For 14 crystals of the Cu3Au type, elastic constant C11, Young's modulus, lattice parameter a and elastic constant C44 were calculated with MACE-MPA-0 using MACE. The results are tabulated below.

```
crystal  C11 (GPa)  Young's modulus (GPa)  a (Å)  C44 (GPa)
K3Sr             6                      5  6.491          2
La3Sn           57                     59  5.045         33
LaBi3           54                     16  5.015         14
MgPb3           49                     28  4.895         13
SrSn3           53                     48  4.876         24
LuTl3           66                     45  4.728         23
LuGa3          119                    110  4.209         50
Li3Hg           35                     34  4.136         23
PtMo3          351                    220  3.972        102
AlPt3          308                    231  3.923        116
TaRu3          367                    306  3.918        152
Pd3Ru          239                    200  3.906        111
YNi3           187                    149  3.872         68
Ni3Si          292                    252  3.506        131
```

The highest Young's modulus is found for TaRu3 and the lowest Young's modulus for K3Sr, at 306 GPa and 5 GPa. Where the elastic constant C44 is higher, the Young's modulus is mostly higher as well. Against this tendency, LaBi3 has a higher elastic constant C44 than MgPb3 (14 GPa against 13 GPa) and still a lower Young's modulus (16 GPa against 28 GPa).